**Computed data for sheets that contain bromine: band gap and maximum atomic spin moment**

All values in the table were calculated with PBE in GPAW and give the band gap and maximum atomic spin moment of 14 sheets that contain bromine. Structural relaxation was carried out beforehand with PBEsol.

| crystal | band gap (eV) | max. spin moment of an atom (μB) |
|---|---|---|
| MnCdBrCl3 | 1.91 | 4.33 |
| MnCdBr2Cl2 | 1.86 | 4.33 |
| MnCdBr3Cl | 1.73 | 4.32 |
| MnCdBr4 | 1.64 | 4.31 |
| TiCrBr6 | 0.15 | 2.87 |
| VCrBr5Cl | 0.18 | 2.75 |
| VCrBr3Cl3 | 0.19 | 2.74 |
| Cr2Br5Cl | 1.67 | 2.73 |
| CrBr2Cl | 1.67 | 2.72 |
| Cr2BrCl5 | 1.80 | 2.70 |
| CdFePBr | 0.00 | 2.65 |
| ZnFePBr | 0.00 | 2.47 |
| MnFePBr | 0.00 | 2.38 |
| VAsBr | 0.00 | 0.38 |

VCrBr3Cl3 and Cr2BrCl5 have nearly the same maximum atomic spin moment (2.74 μB and 2.70 μB) but clearly different values of band gap (0.19 eV and 1.80 eV). Where the maximum atomic spin moment is larger, the band gap is mostly larger as well.

Compared with Cr2BrCl5, TiCrBr6 has the larger maximum atomic spin moment (2.87 μB against 2.70 μB), yet its band gap is smaller, at 0.15 eV against 1.80 eV. The 3 crystals that contain phosphorus have a mean band gap of 0.00 eV, the others one of 1.16 eV.